# Crystals of space group P4/nmm that contain fluorine: calculated refractive index, lattice parameter a, elastic constant C13 and birefringence

This table covers 11 crystals of space group P4/nmm that contain fluorine. The columns give refractive index, lattice parameter a, elastic constant C13 and birefringence, calculated with PBEsol using VASP.

```json
[
  {"crystal": "BaClF", "long-wavelength refractive index": 1.753, "a (Å)": 4.341, "C13 (GPa)": 38.6, "birefringence, extraordinary less ordinary index": -0.01},
  {"crystal": "PbClF", "long-wavelength refractive index": 2.193, "a (Å)": 4.065, "C13 (GPa)": 46.1, "birefringence, extraordinary less ordinary index": -0.14},
  {"crystal": "SrIF", "long-wavelength refractive index": 1.916, "a (Å)": 4.211, "C13 (GPa)": 13.9, "birefringence, extraordinary less ordinary index": -0.10},
  {"crystal": "CaIF", "long-wavelength refractive index": 1.964, "a (Å)": 3.966, "C13 (GPa)": 9.3, "birefringence, extraordinary less ordinary index": -0.16},
  {"crystal": "SrClF", "long-wavelength refractive index": 1.730, "a (Å)": 4.092, "C13 (GPa)": 42.6, "birefringence, extraordinary less ordinary index": -0.02},
  {"crystal": "BaLiTeF", "long-wavelength refractive index": 2.203, "a (Å)": 4.458, "C13 (GPa)": 29.6, "birefringence, extraordinary less ordinary index": -0.16},
  {"crystal": "SrCdF4", "long-wavelength refractive index": 1.601, "a (Å)": 3.938, "C13 (GPa)": 58.8, "birefringence, extraordinary less ordinary index": -0.01},
  {"crystal": "CaClF", "long-wavelength refractive index": 1.775, "a (Å)": 3.852, "C13 (GPa)": 46.7, "birefringence, extraordinary less ordinary index": -0.03},
  {"crystal": "BaSrF4", "long-wavelength refractive index": 1.535, "a (Å)": 4.196, "C13 (GPa)": 47.1, "birefringence, extraordinary less ordinary index": 0.00},
  {"crystal": "BaBrF", "long-wavelength refractive index": 1.829, "a (Å)": 4.483, "C13 (GPa)": 34.8, "birefringence, extraordinary less ordinary index": -0.02},
  {"crystal": "BaIF", "long-wavelength refractive index": 1.976, "a (Å)": 4.625, "C13 (GPa)": 27.2, "birefringence, extraordinary less ordinary index": -0.05}
]
```

On the whole, the birefringence follows the elastic constant C13 upward. One exception involves PbClF and BaBrF. Of the two, PbClF has the higher elastic constant C13, 46.1 GPa to 34.8 GPa. Its birefringence, at -0.14, is lower than the -0.02 of BaBrF. For the elastic constant C13, CaIF marks the low end of the table and SrCdF4 the high end. The 3 crystals that contain iodine have a mean elastic constant C13 of 16.8 GPa. The others average 43.0 GPa. In the series BaClF 38.6 GPa, BaBrF 34.8 GPa, BaIF 27.2 GPa, one element moves down a group. The elastic constant C13 falls at each step.